# Calculated maximum gap near the Fermi level and maximum shift of a host atom for point defects in crystals that contain nitrogen

The table lists the maximum gap near the Fermi level and maximum shift of a host atom of 12 point defects in crystals that contain nitrogen, calculated with PBE in the unnamed plane-wave code.

| crystal | crystal structure | defect | max. gap near the Fermi level (eV) | max. shift of a host atom (Å) |
|---|---|---|---|---|
| Y2Sc2InN5 | C2/m | N vacancy (next to 2 In, 1 Sc and 3 Y), cell of 29 atoms | 0.380 | 0.13 |
| Sc3AlN4 | C2/m | Al-on-Sc antisite (site 2 of 2), cell of 32 atoms | 0.505 | 0.12 |
| LaSc3N4 | Cmmm | La vacancy, cell of 31 atoms | 0.552 | 0.16 |
| Y2Sc3AlN6 | C2/m | Sc vacancy (site 2 of 2), cell of 35 atoms | 0.684 | 0.24 |
| Sc5InN6 | P2/m | In-on-Sc antisite (site 2 of 3), cell of 24 atoms | 0.753 | 0.07 |
| Ge3N4 | P6_3/m | F interstitial, cell of 29 atoms | 1.660 | 0.35 |
| AlGaIn2N4 | Pm | N vacancy (site 3 of 4), cell of 31 atoms | 1.716 | 0.27 |
| Si3N4 | I-43d | Si-on-N antisite, cell of 28 atoms | 1.802 | 0.33 |
| Sc2Al2InN5 | Cm | In-on-Al antisite (6-fold site), cell of 30 atoms | 1.821 | 0.38 |
| SiGe5N8 | Pm | O interstitial, cell of 29 atoms | 1.864 | 0.46 |
| Zr3Hf3N4O6 | Cm | Zr vacancy (site 3 of 3), cell of 31 atoms | 1.967 | 0.24 |
| LiSiNO | Pca2_1 | Li interstitial, cell of 33 atoms | 4.522 | 0.98 |

- The Li interstitial in LiSiNO has the largest maximum gap near the Fermi level in the table (4.522 eV). The smallest maximum gap near the Fermi level is found for the N vacancy in Y2Sc2InN5 (0.380 eV).
- There is a general tendency for the maximum shift of a host atom to be larger where the maximum gap near the Fermi level is larger.
- The Zr vacancy in Zr3Hf3N4O6 and the F interstitial in Ge3N4 run against this tendency. Although the maximum gap near the Fermi level of the Zr vacancy in Zr3Hf3N4O6 is larger, 1.967 eV as against 1.660 eV, its maximum shift of a host atom (0.24 Å) is smaller than that of the F interstitial in Ge3N4 (0.35 Å).
- Another exception is the In-on-Sc antisite in Sc5InN6. Its maximum gap near the Fermi level of 0.753 eV is larger than the 0.380 eV of the N vacancy in Y2Sc2InN5, yet its maximum shift of a host atom, 0.07 Å, is smaller than that of the N vacancy in Y2Sc2InN5 (0.13 Å).